## Calculated mean nearest-neighbour distance, minimum direct gap and energy above the bulk across single layers that contain oxygen

Calculations with PBE+D3(BJ) in VASP supply the mean nearest-neighbour distance, minimum direct gap and energy above the bulk of 8 single layers that contain oxygen, which the following table sets side by side.

| crystal | mean nearest-neighbour distance (Å) | minimum direct gap (eV) | energy above the bulk (J/m²) |
|---|---|---|---|
| BNO2 | 1.441 | 0.350 | 0.222 |
| SnO2 | 2.119 | 3.175 | 0.314 |
| MgPbO2 | 2.096 | 3.282 | 0.322 |
| Ge2CO2 | 1.847 | 1.711 | 0.369 |
| Li4I2O | 2.180 | 4.641 | 0.405 |
| TaVO5 | 1.794 | 2.159 | 0.417 |
| BiClO | 2.573 | 3.483 | 0.425 |
| SnPb3O4 | 2.211 | 2.364 | 0.433 |

Crystals with a larger mean nearest-neighbour distance mostly have a larger minimum direct gap as well. The trend does not hold for SnPb3O4 and MgPbO2. The mean nearest-neighbour distance of SnPb3O4 (2.211 Å) exceeds that of MgPbO2 (2.096 Å), while the minimum direct gap of SnPb3O4 (2.364 eV) is smaller than the 3.282 eV of MgPbO2. Between BNO2, at 1.441 Å, and BiClO, at 2.573 Å, lie the mean nearest-neighbour distances of all the other crystals. Compare Li4I2O and SnPb3O4: almost equal in mean nearest-neighbour distance (2.180 Å and 2.211 Å), they part ways in minimum direct gap (4.641 eV and 2.364 eV).